This table contains 9 single layers and their minimum direct gap, ionisation energy and electron affinity, each calculated with HSE06@PBE in GPAW 26.7.0. Prior to these calculations, the structures were relaxed with PBE.

```
crystal    minimum direct gap (eV)  ionisation energy (eV)  electron affinity (eV)
AlInCdTe4                     0.97                   4.890                    4.04
Au2HgSiS4                     1.94                   6.044                    4.22
ZrHf3S8                       2.23                   6.978                    4.78
GaP                           2.97                   5.811                    3.70
Y2Se3                         3.51                   7.214                    4.20
CdI2                          3.54                   6.998                    3.65
PtO2                          3.68                   8.153                    4.97
TeO2                          3.72                   6.844                    3.14
PbCl2                         4.69                   8.062                    4.05
```

The minimum direct gap is mostly larger where the ionisation energy is higher, though not in every case. The tendency does not hold for Y2Se3 and TeO2. The ionisation energy of Y2Se3 is higher, 7.214 eV against 6.844 eV, but its minimum direct gap, 3.51 eV, is smaller than that of TeO2, 3.72 eV. At 4.69 eV, the minimum direct gap of PbCl2 is the largest in the set. That of AlInCdTe4, 0.97 eV, is the smallest.